## Point defects in crystals that contain indium compared by change in volume per atom and distance to the site's neighbours

We calculated the change in volume per atom and distance to the site's neighbours of 21 point defects in crystals that contain indium with SevenNet-0. The calculations used SevenNet. The table gives the results.

```
crystal      crystal structure                      defect  change in volume (%)  mean distance to neighbours (Å)
In2SiGeO7                   Cm   H-doped, cell of 33 atoms                  1.37                           1.9123
GaInN2                      Cm  Ge-doped, cell of 36 atoms                 -0.37                           1.9145
AlIn3N4                   P3m1  Ge-doped, cell of 32 atoms                 -1.97                           1.9246
InN                zinc blende  Ti-doped, cell of 32 atoms                 -2.23                           1.9432
AlInO3                     R3c  Ge-doped, cell of 40 atoms                 -1.24                           1.9832
In2O3                     R-3c  Ge-doped, cell of 30 atoms                 -1.76                           2.0069
InF3                      R-3c  Sn-doped, cell of 32 atoms                 -0.40                           2.0232
In2CdO4                 spinel  Ga-doped, cell of 56 atoms                 -1.13                           2.0649
Al3InN4                  Pm-3m                     12.5% C                  2.07                           2.1584
InTlP2S7                    C2                    16.7% Ge                  1.19                           2.2392
AlInCu2O4                 R-3m  Cd-doped, cell of 32 atoms                 -0.02                           2.2452
Sc3InN4                   C2/m                     6.25% C                  0.66                           2.2883
AlIn5N6                     Cm  Hg-doped, cell of 36 atoms                  0.92                           2.3153
Ga3In3SbAs5               P3m1   P-doped, cell of 48 atoms                 -0.63                           2.5038
AlIn2SbP2                 Imm2  Ge-doped, cell of 30 atoms                 -1.37                           2.5632
In4AsP3                    R3m  Si-doped, cell of 32 atoms                  0.04                           2.5900
In2SbAs                   P3m1                    12.5% Zn                 -3.85                           2.6107
AlIn5As2P4                  Cm  Pb-doped, cell of 36 atoms                  1.28                           2.7350
In2SbP                     R3m                    7.14% Sn                  0.55                           2.7903
GaIn2Sb3                  P3m1  Sn-doped, cell of 24 atoms                  0.56                           2.9006
Ga2In5Sb7                  R3m                    4.76% Te                  0.46                           2.9576
```

The change in volume per atom ranges from -3.85 % for In2SbAs with 12.5% Zn to 2.07 % for Al3InN4 with 12.5% C. No clear trend connects the distance to the site's neighbours with the change in volume per atom in this set. Compare Si-doped In4AsP3 and In2SbAs with 12.5% Zn. Their distances to the site's neighbours, 2.5900 Å and 2.6107 Å, are almost equal. Their changes in volume per atom, 0.04 % and -3.85 %, are clearly different.